The table below holds lattice parameter b, lattice parameter a and density of states near the Fermi level for 16 crystals of space group P2/m that contain nitrogen. All values were calculated with PBEsol using VASP.

<table>
<tr><th>crystal</th><th>b (Å)</th><th>a (Å)</th><th>DOS within 0.2 eV of the Fermi level (states/eV per atom)</th></tr>
<tr><td>ZrHfCN</td><td>3.242</td><td>5.61</td><td>0.252</td></tr>
<tr><td>HfTiNbRuN4</td><td>3.120</td><td>5.22</td><td>0.742</td></tr>
<tr><td>TiCr2MoN4</td><td>2.963</td><td>4.99</td><td>0.517</td></tr>
<tr><td>ZrHf2WN4</td><td>3.164</td><td>5.44</td><td>0.294</td></tr>
<tr><td>HfTi2NbN4</td><td>3.055</td><td>5.30</td><td>0.413</td></tr>
<tr><td>HfTiNbWN4</td><td>3.075</td><td>5.31</td><td>0.428</td></tr>
<tr><td>TiNb2MoN4</td><td>2.883</td><td>4.96</td><td>0.276</td></tr>
<tr><td>VMo3N4</td><td>2.809</td><td>4.87</td><td>0.519</td></tr>
<tr><td>HfTiTa2N4</td><td>3.084</td><td>5.34</td><td>0.383</td></tr>
<tr><td>ZrTi2WN4</td><td>3.049</td><td>5.25</td><td>0.418</td></tr>
<tr><td>HfTiTaNbN4</td><td>3.086</td><td>5.33</td><td>0.380</td></tr>
<tr><td>HfTiCr2N4</td><td>3.054</td><td>4.99</td><td>0.242</td></tr>
<tr><td>ZrHf2MoN4</td><td>3.168</td><td>5.44</td><td>0.266</td></tr>
<tr><td>HfTiNb2N4</td><td>3.086</td><td>5.33</td><td>0.400</td></tr>
<tr><td>NbMo3N4</td><td>2.858</td><td>4.93</td><td>0.475</td></tr>
<tr><td>Ta2W2CN</td><td>3.055</td><td>4.73</td><td>0.435</td></tr>
</table>

In most rows a larger lattice parameter a goes with a larger lattice parameter b. TiCr2MoN4 vs Ta2W2CN: the lattice parameter a of TiCr2MoN4 is larger (4.99 Å vs 4.73 Å), its lattice parameter b smaller (2.963 Å vs 3.055 Å). Contrary to the trend.

10 crystals contain hafnium. Their mean lattice parameter a is 5.33 Å, against 4.96 Å for the rest. Of all entries, ZrHfCN has the largest lattice parameter a and Ta2W2CN the smallest (5.61 Å and 4.73 Å).